### Films with (10-10) faces: band gap, electron affinity and ionisation energy

The table lists the band gap, electron affinity and ionisation energy of 17 films with (10-10) faces, calculated with PBE in GPAW 26.7.0. Structures: relaxed with PBEsol before the calculations reported here.

| crystal | crystal structure | film | band gap (eV) | electron affinity (eV) | ionisation energy (eV) |
|---|---|---|---|---|---|
| ZnTe(10-10) | P6_422 | 9.9 Å | 1.0 | 3.792 | 4.8 |
| GaSb(10-10) | – | 8 Å, Sb at the surface | 0.5 | 3.996 | 4.5 |
| GaN(10-10) | – | 8 Å, Ga at the surface | 1.7 | 3.956 | 5.7 |
| Cd4Se3S(10-10) | – | 15 Å, S at the surface | 1.1 | 4.641 | 5.8 |
| PbSnS2(10-10) | R-3m | 4.8 Å | 0.9 | 3.854 | 4.8 |
| ScInN2(10-10) | R-3m | 3.8 Å | 0.4 | 3.933 | 4.4 |
| AlP(10-10) | wurtzite | 6.7 Å | 1.8 | 3.951 | 5.8 |
| BN(10-10) | wurtzite | 13.2 Å | 3.8 | 2.595 | 6.4 |
| Ga3As2P(10-10) | P6_3mc | 3.4 Å | 1.8 | 3.438 | 5.3 |
| CdSe(10-10) | wurtzite | 7.4 Å | 1.4 | 4.297 | 5.7 |
| InN(10-10) | wurtzite | 12.3 Å | 0.2 | 4.874 | 5.1 |
| Ge(10-10) | P6_3/mmc | 3.5 Å, H-capped | 1.6 | 3.123 | 4.7 |
| SiC(10-10) | wurtzite | 10.7 Å, H-capped | 2.9 | 2.007 | 4.9 |
| ZnSe(10-10) | wurtzite | 10.4 Å | 1.8 | 3.838 | 5.7 |
| InAs(10-10) | wurtzite | 18.7 Å | 0.3 | 4.472 | 4.8 |
| Sr2MgH6(10-10) | P-3m1 | 4.7 Å | 1.2 | 1.267 | 2.5 |
| AlN(10-10) | wurtzite | 16.2 Å | 2.8 | 2.824 | 5.7 |

At 4.874 eV, the electron affinity of InN(10-10) is the largest. At 1.267 eV, that of Sr2MgH6(10-10) is the smallest. Where the band gap is larger, the electron affinity tends to be smaller. An exception: GaN(10-10) has a larger band gap than ZnTe(10-10) (1.7 eV against 1.0 eV), and still its electron affinity of 3.956 eV is larger than that of ZnTe(10-10), 3.792 eV. The mean electron affinity is 4.426 eV among the 3 crystals that contain indium and 3.398 eV among the rest.